Table of net spin moments per atom for crystals of space group I4/mmm that contain nitrogen

LDA calculations in FLEUR gave the net spin moments per atom listed here for 6 crystals of space group I4/mmm that contain nitrogen. The structures were relaxed beforehand with PBEsol, a different method. Mean atomic mass is fixed by the formula and is not a result of the calculations.

```
crystal     mean atomic mass (u)  net moment per atom (μB)
CrN                         33.0                      0.00
FeN                         34.9                      0.00
Hf2Nb2VN5                   66.4                      0.00
Hf2VRu2N5                   68.0                      0.06
Hf2Ru3N5                    73.0                      0.07
Hf2Nb2CrN5                  66.5                      0.20
```

- A higher mean atomic mass tends to go with a larger net spin moment per atom.
- Not all crystals follow this. Hf2VRu2N5 has a higher mean atomic mass than Hf2Nb2CrN5 (68.0 u against 66.5 u) but a smaller net spin moment per atom (0.06 μB against 0.20 μB).
- Hf2Nb2VN5 and Hf2Nb2CrN5 have nearly the same mean atomic mass (66.4 u and 66.5 u) but clearly different net spin moment per atom: 0.00 μB against 0.20 μB.